The table lists the density and band gap of 9 crystals that contain lithium, calculated with optB88-vdW in SIESTA 5.4.2.

\begin{tabular}{lrrr}
\hline
crystal & structure & density (g/cm³) & band gap (eV) \\
\hline
LiLu4ScS8 & F-43m & 5.0 & 1.924 \\
LiScH2F2 & R3m & 2.4 & 3.003 \\
Li2O & antifluorite & 1.9 & 5.120 \\
Na2LiBi3S6 & C2/m & 5.1 & 1.464 \\
LiGaO2 & P4\_12\_12 & 3.9 & 3.093 \\
LiI & wurtzite & 3.3 & 4.576 \\
LiBiS2 & R-3m & 5.3 & 1.370 \\
LiMgSb & P4/nmm & 3.8 & 0.000 \\
NaLi2Bi3S6 & C2/m & 5.2 & 1.420 \\
\hline
\end{tabular}

Band gap and density tend to move in opposite directions, a larger band gap mostly paired with a lower density. Compare Na2LiBi3S6 with LiMgSb: band gap 1.464 eV against 0.000 eV, density 5.1 g/cm³ against 3.8 g/cm³. The band gap of Na2LiBi3S6 is larger, and still its density is higher. The mean density is 5.2 g/cm³ among the 4 crystals that contain sulfur and 3.1 g/cm³ among the rest.